Below you'll find 6 films that contain gallium with their electron affinity, ionisation energy and minimum direct gap. These are calculated values. The method was WC, run in SIESTA. I took structures that had already been relaxed with LDA.

| crystal | crystal structure | film | electron affinity (eV) | ionisation energy (eV) | minimum direct gap (eV) |
|---|---|---|---|---|---|
| GaN(110) | – | 8 Å, Ga at the surface | 4.0 | 5.640 | 1.81 |
| AlGa2P3(11-20) | P3m1 | 3.8 Å | 3.6 | 5.568 | 2.11 |
| Al2Ga3N5(110) | – | 8 Å, Al at the surface | 3.6 | 5.284 | 2.08 |
| GaAs(110) | Pa-3 | 12.2 Å | 4.3 | 4.530 | 0.27 |
| Ga3B2N5(110) | – | 8 Å, B at the surface | 4.7 | 5.970 | 1.64 |
| GaInSbAs(11-20) | R3m | 8.5 Å | 3.8 | 4.682 | 0.97 |

AlGa2P3(11-20) has the largest minimum direct gap in the table, at 2.11 eV. GaAs(110) has the smallest, at 0.27 eV. Minimum direct gap and electron affinity mostly move in opposite directions. Where the minimum direct gap is larger, the electron affinity is usually smaller. Against this, GaN(110) has a larger minimum direct gap than GaInSbAs(11-20) (1.81 eV against 0.97 eV). Its electron affinity, 4.0 eV, is larger than that of GaInSbAs(11-20), 3.8 eV.